Lattice parameter a and effective electron mass computed for crystals with the wurtzite structure

The data set contains 6 crystals with the wurtzite structure. For each, the lattice parameter a and effective electron mass were calculated with PBE+D4, using CP2K.

```
crystal	a (Å)	electron mass (mₑ)
CdSe	4.3375	0.060
BP	3.1626	0.337
AlP	3.8482	0.315
InP	4.1685	0.051
CdS	4.1512	0.127
CdTe	4.6131	0.063
```

As a tendency, the effective electron mass is smaller for crystals whose lattice parameter a is larger. The tendency does not hold for CdTe and InP. Although the lattice parameter a of CdTe is larger (4.6131 Å compared with 4.1685 Å), its effective electron mass, 0.063 mₑ, is larger than that of InP, 0.051 mₑ. The series CdS 0.127 mₑ, CdSe 0.060 mₑ, CdTe 0.063 mₑ shows the effective electron mass rising at some steps and falling at others.